Formation energy and effective electron mass of crystals that contain tellurium

VASP calculations at the PBEsol level supplied the formation energy and effective electron mass of the 13 crystals that contain tellurium collected here.

| crystal | structure | formation energy (eV/atom) | electron mass (mₑ) |
|---|---|---|---|
| HgPb3Te4 | R3m | −0.12 | 0.107 |
| Zn3CdTe4 | P6_3mc | −0.38 | 0.080 |
| Zn3Te2S | C222 | −0.49 | 0.108 |
| Cd4TeSeS2 | P1 | −0.52 | 0.069 |
| Mg4Zn3CdTe8 | R3m | −0.59 | 0.110 |
| TiRuTe | half-Heusler | −0.60 | 0.626 |
| Zn5Te2S3 | C2 | −0.61 | 0.125 |
| Mg3Cd3Te4S2 | Pm | −0.69 | 0.149 |
| MgAlInTe2S2 | C2 | −0.72 | 0.236 |
| Mg5HgTe3Se2S | Cm | −0.88 | 0.152 |
| TeO3 | R-3c | −0.94 | 0.477 |
| Mg6TeSe4S | P3m1 | −1.16 | 0.198 |
| Bi2TeO6 | R-3 | −1.19 | 0.618 |

Across the table, formation energies run from −1.19 eV/atom for Bi2TeO6 to −0.12 eV/atom for HgPb3Te4. In most rows, formation energy and effective electron mass pull in opposite directions: a higher formation energy usually comes with a smaller effective electron mass. One pair that goes against it is TiRuTe and Mg5HgTe3Se2S. Although TiRuTe has the higher formation energy, −0.60 eV/atom compared with −0.88 eV/atom, its effective electron mass of 0.626 mₑ is larger than the 0.152 mₑ of Mg5HgTe3Se2S. Compare Mg4Zn3CdTe8 and TiRuTe: nearly equal in formation energy (−0.59 eV/atom and −0.60 eV/atom), they differ clearly in effective electron mass (0.110 mₑ and 0.626 mₑ).